**The mean nearest-neighbour distance, density of states near the Fermi level and density of crystals that contain tantalum**

For 12 crystals that contain tantalum, we calculated the mean nearest-neighbour distance, density of states near the Fermi level and density with PBE+D3(BJ), using GPAW. The results are collected in the table below.

```json
[
  {"crystal": "TaNbS4", "structure": "P2/m", "mean nearest-neighbour distance (Å)": 2.4641, "DOS within 0.2 eV of the Fermi level (states/eV per atom)": 0.511, "density (g/cm³)": 6.07},
  {"crystal": "Ta3TeS5", "structure": "Cm", "mean nearest-neighbour distance (Å)": 2.4665, "DOS within 0.2 eV of the Fermi level (states/eV per atom)": 0.341, "density (g/cm³)": 7.43},
  {"crystal": "TaMoP2Cl2", "structure": "P-6m2", "mean nearest-neighbour distance (Å)": 2.4900, "DOS within 0.2 eV of the Fermi level (states/eV per atom)": 0.662, "density (g/cm³)": 6.56},
  {"crystal": "Ta2SnS6", "structure": "C2/m", "mean nearest-neighbour distance (Å)": 2.5029, "DOS within 0.2 eV of the Fermi level (states/eV per atom)": 0.216, "density (g/cm³)": 6.27},
  {"crystal": "Ta2Se3S", "structure": "Pm", "mean nearest-neighbour distance (Å)": 2.5256, "DOS within 0.2 eV of the Fermi level (states/eV per atom)": 0.702, "density (g/cm³)": 8.46},
  {"crystal": "TaMoTe2S2", "structure": "P-6m2", "mean nearest-neighbour distance (Å)": 2.5933, "DOS within 0.2 eV of the Fermi level (states/eV per atom)": 0.589, "density (g/cm³)": 7.86},
  {"crystal": "TaSe2", "structure": "R-3m", "mean nearest-neighbour distance (Å)": 2.5946, "DOS within 0.2 eV of the Fermi level (states/eV per atom)": 0.522, "density (g/cm³)": 8.77},
  {"crystal": "TaMoTe2Se2", "structure": "P-6m2", "mean nearest-neighbour distance (Å)": 2.6650, "DOS within 0.2 eV of the Fermi level (states/eV per atom)": 0.838, "density (g/cm³)": 8.56},
  {"crystal": "TaWTe4", "structure": "Cm", "mean nearest-neighbour distance (Å)": 2.7299, "DOS within 0.2 eV of the Fermi level (states/eV per atom)": 0.509, "density (g/cm³)": 9.83},
  {"crystal": "Ta2NbTe6", "structure": "Cm", "mean nearest-neighbour distance (Å)": 2.7346, "DOS within 0.2 eV of the Fermi level (states/eV per atom)": 0.381, "density (g/cm³)": 9.04},
  {"crystal": "HfTaVTe6", "structure": "P3m1", "mean nearest-neighbour distance (Å)": 2.7802, "DOS within 0.2 eV of the Fermi level (states/eV per atom)": 0.611, "density (g/cm³)": 8.44},
  {"crystal": "TaBi2SbCl2", "structure": "P-6m2", "mean nearest-neighbour distance (Å)": 2.9613, "DOS within 0.2 eV of the Fermi level (states/eV per atom)": 0.447, "density (g/cm³)": 9.15}
]
```

TaBi2SbCl2 has the largest mean nearest-neighbour distance in the table, at 2.9613 Å, and TaNbS4 has the smallest mean nearest-neighbour distance, at 2.4641 Å. The density and the mean nearest-neighbour distance largely go together in this set: a higher density usually comes with a larger mean nearest-neighbour distance. One exception is given by TaSe2 and HfTaVTe6: the density is higher for TaSe2 (8.77 g/cm³) than for HfTaVTe6 (8.44 g/cm³), while the mean nearest-neighbour distance is smaller for TaSe2 (2.5946 Å) than for HfTaVTe6 (2.7802 Å).